For each of 8 films that contain sodium, the electron affinity and minimum direct gap were calculated using WC as implemented in GPAW, and the results are collected in the following table. Structural relaxation had been carried out with PBEsol before the present calculations.

| crystal | crystal structure | film | electron affinity (eV) | minimum direct gap (eV) |
|---|---|---|---|---|
| NaCl(110) | rock salt | 11.9 Å | 1.91 | 4.3 |
| NaLiAl2O4(010) | C2/m | 7.1 Å | 2.11 | 3.2 |
| Na3PS3O(001) | – | 14 Å, O at the surface | 2.43 | 2.4 |
| Na3Bi(0001) | P6_3/mmc | 4.8 Å | 2.50 | 0.2 |
| Na3PS4(001) | – | 14 Å, S at the surface | 3.35 | 2.4 |
| Na3PSeS3(001) | – | 14 Å, Se at the surface | 3.63 | 2.1 |
| Na3PTeS3(001) | – | 14 Å, Te at the surface | 3.99 | 1.6 |
| NaBiS2(11-20) | R-3m | 6.0 Å | 4.00 | 0.5 |

In most cases, a crystal whose electron affinity is larger has a minimum direct gap that is smaller. Na3PSeS3(001) and Na3Bi(0001) provide a counterexample. The electron affinity of Na3PSeS3(001) is larger (3.63 eV against 2.50 eV), but the minimum direct gap of Na3PSeS3(001) is larger (2.1 eV against 0.2 eV). Across the table, the electron affinity is largest for NaBiS2(11-20) (4.00 eV) and smallest for NaCl(110) (1.91 eV).